For 11 point defects in crystals that contain silicon, we calculated change in volume per atom and distance to the site's neighbours with SCAN in VASP 6.6.1. The results are in the table.

```
crystal     crystal structure                                           defect  change in volume (%)  mean distance to neighbours (Å)
Si3C2                    R-3m                        N-doped, cell of 40 atoms                -0.990                            1.942
HfPtSi                   Pnma                       In-doped, cell of 24 atoms                 2.713                            2.754
ZrSi                     Pnma  25% Al, −1.6% biaxial strain in the (001) plane                 1.845                            2.725
CoNi3Si8                Pm-3m                                         12.5% Al                 1.077                            2.363
Mg2Si            antifluorite                        N-doped, cell of 24 atoms                -2.293                            2.747
Ni2PtIrSi4                 Pm    25% Pd, −1% biaxial strain in the (100) plane                 1.643                            2.612
ZrTiSi2                    Pm                                           25% Ta                -0.243                            2.704
IrSi                    P2_13                       Al-doped, cell of 32 atoms                 1.559                            2.715
CaSi                     Cmcm                                           25% Ga                 2.816                            2.519
Si5Sn                    P3m1                                           20% Ga                 2.493                            2.436
Nb4NiSi                P4/mcc                       Pt-doped, cell of 24 atoms                 1.585                            2.645
```

Of all crystals here, CaSi with 25% Ga has the largest change in volume per atom (2.816 %) and N-doped Mg2Si the smallest change in volume per atom (-2.293 %). In this set, the change in volume per atom does not follow the distance to the site's neighbours in any clear way.